Crystals of two elements and their density and volume per atom

We calculated the density and volume per atom of 9 crystals of two elements at the PBEsol+D3(BJ)+ATM level with GPAW. The values are listed in the table below. We note that the mean atomic mass follows from the composition and was not computed.

| crystal | mean atomic mass (u) | density (g/cm³) | volume per atom (Å³) |
|---|---|---|---|
| WMo (Cmmm) | 139.9 | 15.3 | 15.20 |
| TiAu (P4/nmm) | 122.4 | 12.7 | 16.07 |
| IrSn2 (fluorite) | 143.2 | 11.5 | 20.64 |
| TiAg (P4/nmm) | 77.9 | 8.1 | 16.05 |
| CoO (rock salt) | 37.5 | 6.5 | 9.61 |
| CuO (Cccm) | 39.8 | 6.2 | 10.60 |
| BAs (zinc blende) | 42.9 | 5.3 | 13.33 |
| NiSi2 (fluorite) | 38.3 | 5.0 | 12.84 |
| Ti3Al (P-6m2) | 42.6 | 4.4 | 15.96 |

As a rule, though not in every case, the density is higher for crystals whose mean atomic mass is higher. Ti3Al and CoO provide a counterexample. The mean atomic mass of Ti3Al is higher (42.6 u against 37.5 u), but the density of Ti3Al is lower (4.4 g/cm³ against 6.5 g/cm³). Ti3Al has heavier atoms than CoO but is nonetheless less dense. The explanation lies in the volume per atom, 15.96 Å³ against 9.61 Å³, as density is obtained by dividing the mean atomic mass by this volume. Across the table, the density is highest for WMo (15.3 g/cm³) and lowest for Ti3Al (4.4 g/cm³).